The minimum direct gaps of crystals that contain gallium from calculation

For 16 crystals that contain gallium, the minimum direct gaps listed in the table are results of calculations carried out with VASP at the PBEsol0 level. The geometries entering these calculations stem from an earlier relaxation with PBE. Mean atomic masses are included for reference and follow from the formulas rather than from any calculation.

| crystal | structure | minimum direct gap (eV) | mean atomic mass (u) |
|---|---|---|---|
| CaGa2Si2O8 | P-3c1 | 6.33 | 28 |
| ScGaO3 | Pnma | 6.40 | 33 |
| ScGaO3 | P6_3/mmc | 5.17 | 33 |
| Al3GaIn2N6 | P3m1 | 2.81 | 39 |
| GaN | wurtzite | 3.62 | 42 |
| AlGaInP3 | P3m1 | 2.49 | 51 |
| Al2Ga4As3P3 | P3m1 | 2.26 | 54 |
| GaInCu2S4 | I-4 | 2.12 | 55 |
| AlGa6As5P2 | Cm | 2.14 | 63 |
| Al4Ga2Sb4AsP | P3m1 | 1.38 | 70 |
| GaAs | zinc blende | 1.50 | 72 |
| GaAs | wurtzite | 1.67 | 72 |
| AlGa6Sb2As5 | Cm | 1.29 | 76 |
| Ga5Sb2As2P | Cm | 1.28 | 77 |
| GaInAs2 | R3m | 0.69 | 84 |
| Al3GaIn2Sb6 | P3m1 | 1.13 | 93 |

In most of these crystals a larger minimum direct gap is matched by a lower mean atomic mass, although this holds as a tendency rather than a rule. One departure from the trend concerns GaAs (wurtzite) and Al4Ga2Sb4AsP. Although the minimum direct gap of GaAs (wurtzite) is larger, at 1.67 eV compared with 1.38 eV, its mean atomic mass is higher, 72 u against 70 u. The largest minimum direct gap in the set belongs to ScGaO3 (Pnma) (6.40 eV), and the smallest to GaInAs2 (0.69 eV). A mean minimum direct gap of 5.97 eV is found for the 3 crystals that contain oxygen, whereas the others reach an average of 1.88 eV.